## Data for films with (110) faces: ionisation energy and electron affinity

Below are 11 films with (110) faces with their ionisation energy and electron affinity. All values are calculated, with HSE06 in VASP. The crystal structures come from an earlier relaxation with PBEsol.

```
crystal      crystal structure                    film  ionisation energy (eV)  electron affinity (eV)
RbBr(110)            CsCl type                  11.5 Å                     6.0                   1.242
AlSb(110)          zinc blende                  10.9 Å                     5.3                   4.179
GeS2(110)                I-42d                   5.9 Å                     7.4                   4.293
Pb2SeS(110)             P4/mmm                   6.0 Å                     4.6                   2.652
HgSe(110)          zinc blende                   8.8 Å                     5.8                   4.486
HgS(110)           zinc blende                  14.6 Å                     6.0                   4.887
CsI(110)             CsCl type                   9.6 Å                     5.6                   1.262
InAs(110)          zinc blende                  10.7 Å                     5.2                   3.904
CsCl(110)            rock salt                   9.8 Å                     6.5                   1.042
AlAgS2(110)              I-42d                   6.0 Å                     6.8                   4.034
KF(110)                      –  11 Å, K at the surface                     7.1                   0.887
```

The ionisation energy of GeS2(110), 7.4 eV, is the highest in the table, and that of Pb2SeS(110), 4.6 eV, is the lowest. In these data the electron affinity shows no clear dependence on the ionisation energy.